Crystals that contain mercury: volume per atom and bulk modulus

The table below gives the volume per atom and bulk modulus of 9 crystals that contain mercury, which I calculated with LDA in GPAW 26.7.0. The mean atomic mass is not a calculated result but follows directly from the formula.

| crystal | structure | volume per atom (Å³) | mean atomic mass (u) | bulk modulus (GPa) |
|---|---|---|---|---|
| Hg2Ir | P4/mmm | 20.450 | 197.80 | 142.8 |
| CdHg3Te4 | P-43m | 33.068 | 153.07 | 47.3 |
| ZnHg3Te4 | P-4m2 | 31.464 | 147.19 | 49.6 |
| MgHg2Te3 | I-4m2 | 32.864 | 134.71 | 44.0 |
| AgAuHgSiTe4 | I-4 | 29.374 | 130.49 | 57.6 |
| Hg4SeS3 | P-43m | 25.480 | 122.19 | 64.5 |
| HgS | zinc blende | 24.690 | 116.33 | 67.0 |
| NiCu2Hg | P4/mmm | 12.721 | 96.59 | 176.0 |
| BeHgS2 | P-4m2 | 18.617 | 68.43 | 81.9 |

I see a general tendency for the volume per atom to decrease as the bulk modulus increases. Hg2Ir and BeHgS2 go against this: Hg2Ir has the higher bulk modulus of the two (142.8 GPa against 81.9 GPa), yet its volume per atom is larger (20.450 Å³ against 18.617 Å³). I find the largest value of bulk modulus for NiCu2Hg, 176.0 GPa, and the smallest for MgHg2Te3, 44.0 GPa. I find a mean bulk modulus of 49.6 GPa for the 4 crystals that contain tellurium and of 106.4 GPa for the remainder.